The following table holds calculated ionisation energy, surface energy, minimum direct gap and electron affinity for 11 films that contain indium. The unnamed code was used with LDA for all of them.

```
crystal,crystal structure,film,ionisation energy (eV),surface energy (J/m²),minimum direct gap (eV),electron affinity (eV)
In2S3(11-20),R-3,12.9 Å,6.72,0.5,1.0,5.7
GaIn3Te4(100),I-42m,8.2 Å,5.09,0.3,0.5,4.7
Al2GaInN4(100),I-4,9.0 Å,5.00,2.8,0.6,4.6
InCuPI(11-20),R3m,6.2 Å,5.19,0.5,0.7,4.5
AlInP2(11-20),R3m,8.0 Å,5.66,0.9,1.6,4.4
In2SiS(11-20),R3m,4.3 Å,5.36,0.5,1.6,4.0
Al2InBSb4(11-20),R3m,4.2 Å,5.24,0.5,1.3,4.0
InP(10-10),wurtzite,3.6 Å,5.45,0.6,1.7,3.8
ScInO3(0001),R-3,18.9 Å,6.53,1.4,3.0,3.5
YSc2In2N5(010),Imm2,6.9 Å,4.22,1.2,0.8,3.4
Y2ScInN4(11-20),R-3m,8.3 Å,3.65,2.4,0.6,3.0
```

The largest minimum direct gap in the table belongs to ScInO3(0001), at 3.0 eV. The smallest belongs to GaIn3Te4(100), at 0.5 eV. Crystals with a larger minimum direct gap mostly have a higher ionisation energy as well. The tendency does not hold for InP(10-10) and In2S3(11-20). The minimum direct gap of InP(10-10) is 1.7 eV, that of In2S3(11-20) is 1.0 eV. The ionisation energy of InP(10-10) is 5.45 eV, that of In2S3(11-20) is 6.72 eV, so it is lower for InP(10-10). Averaged over the 3 crystals that contain nitrogen, the minimum direct gap is 0.7 eV. Averaged over the others, it is 1.4 eV.